This table gives calculated volume per atom and formation energy of 11 crystals of space group Cm. The calculations were done with PBEsol in VASP. Unlike the other values, the mean atomic mass comes directly from the formula.

| crystal | mean atomic mass (u) | volume per atom (Å³) | formation energy (eV/atom) |
|---|---|---|---|
| Ta2V3CN4 | 58.28 | 9.5 | -1.11 |
| Ta2Nb2WMoC3N3 | 75.46 | 10.4 | -0.76 |
| Hf2TaN3 | 96.66 | 11.3 | -1.49 |
| Al4PN3 | 22.62 | 12.6 | -1.01 |
| NiPt6IrSi8 | 102.88 | 14.4 | -0.74 |
| Co3SiSn3 | 80.14 | 16.3 | -0.18 |
| BeCu2SiSeS3 | 42.42 | 17.0 | -0.57 |
| Mg2GeTe2O2 | 58.35 | 20.3 | -1.27 |
| Zr4Te3SeS4 | 79.58 | 25.4 | -1.26 |
| Mg5PbSe4S2 | 59.06 | 26.6 | -1.09 |
| Si7Sn9 | 79.06 | 27.8 | 0.14 |

The table shows no clear relation between formation energy and volume per atom. At 27.8 Å³, the volume per atom of Si7Sn9 is the largest in the table. At 9.5 Å³, that of Ta2V3CN4 is the smallest. The 4 crystals that contain nitrogen have a mean volume per atom of 10.9 Å³, the others one of 21.1 Å³. Whether every crystal listed here can actually be made is not settled by these calculations. Some of them are known only on paper.